### Computed values of electron affinity, mean nearest-neighbour distance and minimum direct gap for films that contain sulfur

I used GPAW with PBEsol to calculate the electron affinity, mean nearest-neighbour distance and minimum direct gap for 13 films that contain sulfur. The table gives the values I obtained.

| crystal | crystal structure | film | electron affinity (eV) | mean nearest-neighbour distance (Å) | minimum direct gap (eV) |
|---|---|---|---|---|---|
| HgS(110) | zinc blende | 16.7 Å | 5.258 | 2.506 | 0.280 |
| PdSeS(010) | P2_1/c | 5.8 Å | 4.683 | 2.264 | 0.754 |
| Zr2HfS6(11-20) | P-3m1 | 7.0 Å | 4.849 | 2.453 | 0.928 |
| LiCuS2(100) | Pnnm | 8.8 Å | 5.163 | 2.286 | 0.941 |
| BaSeS3(100) | P2_1/m | 10.9 Å | 3.704 | 2.395 | 1.121 |
| KBiS2(11-20) | R-3m | 10.2 Å | 3.209 | 2.802 | 1.165 |
| SnS2(110) | I-42d | 13.6 Å | 5.039 | 2.370 | 1.450 |
| CdHgS2(100) | Pmn2_1 | 6.2 Å | 4.284 | 2.467 | 1.677 |
| CdS(11-20) | wurtzite | 10.3 Å | 4.358 | 2.477 | 1.705 |
| Pb3SeS2(11-20) | P-3m1 | 4.2 Å | 3.182 | 2.711 | 1.817 |
| Zn3SeS2(11-20) | P3m1 | 5.8 Å | 3.719 | 2.290 | 2.277 |
| BaPbS2(11-20) | R-3m | 4.3 Å | 1.735 | 2.730 | 2.533 |
| MgZn3S4(11-20) | P3m1 | 7.7 Å | 3.425 | 2.284 | 2.820 |

The electron affinity ranges from 1.735 eV for BaPbS2(11-20) to 5.258 eV for HgS(110). When I compared the electron affinity with the minimum direct gap, a larger electron affinity was most of the time linked to a smaller minimum direct gap. For CdS(11-20) and BaSeS3(100), the relation is reversed. The electron affinity of CdS(11-20) is larger (4.358 eV against 3.704 eV), but its minimum direct gap is larger (1.705 eV against 1.121 eV). I found that BaSeS3(100) and Zn3SeS2(11-20) are very close in electron affinity, with 3.704 eV and 3.719 eV, while the minimum direct gap is 1.121 eV for the first and 2.277 eV for the second.